We take 16 crystals of three elements and compare their minimum direct gap, density and formation energy, calculated with PBEsol using GPAW 26.7.0.

| crystal | structure | minimum direct gap (eV) | density (g/cm³) | formation energy (eV/atom) |
|---|---|---|---|---|
| Mg4Ta2Se9 | P-3c1 | 0.43 | 5.68 | −0.8842 |
| Mg4As2Se | P-6m2 | 0.65 | 2.86 | −0.5772 |
| KMoS2 | P-1 | 0.87 | 4.35 | −0.9652 |
| Ti3SnSe8 | P-4 | 0.95 | 4.54 | −0.6612 |
| GaAl3As4 | P-43m | 1.22 | 4.07 | −0.3980 |
| LiBeP | P4/nmm | 1.52 | 2.01 | −0.5975 |
| Al6AsP5 | P3m1 | 2.12 | 2.59 | −0.5490 |
| CsNaH2 | R-3m | 2.25 | 3.09 | −0.1210 |
| CsLiTe | P4/nmm | 2.28 | 4.35 | −1.0762 |
| Al2TeS2 | I4_1md | 2.62 | 3.28 | −0.8561 |
| Y2TeO6 | R-3 | 3.12 | 4.36 | −2.5352 |
| TaBiO4 | I4_1/a | 3.40 | 9.54 | −2.2101 |
| Mg3Hf2O7 | Cmc2_1 | 4.41 | 6.65 | −3.0643 |
| ScAlO3 | R32 | 4.51 | 3.95 | −3.2698 |
| KAsF6 | R-3 | 5.07 | 3.30 | −2.4233 |
| YOF | half-Heusler | 5.88 | 5.43 | −3.9101 |

On the whole, the crystals with a higher formation energy are the ones with a smaller minimum direct gap. Compare CsNaH2 and Mg4Ta2Se9. The formation energy of CsNaH2 is higher (−0.1210 eV/atom against −0.8842 eV/atom), but its minimum direct gap is larger (2.25 eV against 0.43 eV).

The mean minimum direct gap is 4.26 eV for the 5 crystals that contain oxygen and 1.82 eV for all the others. The minimum direct gap spans from Mg4Ta2Se9, at 0.43 eV, to YOF, at 5.88 eV.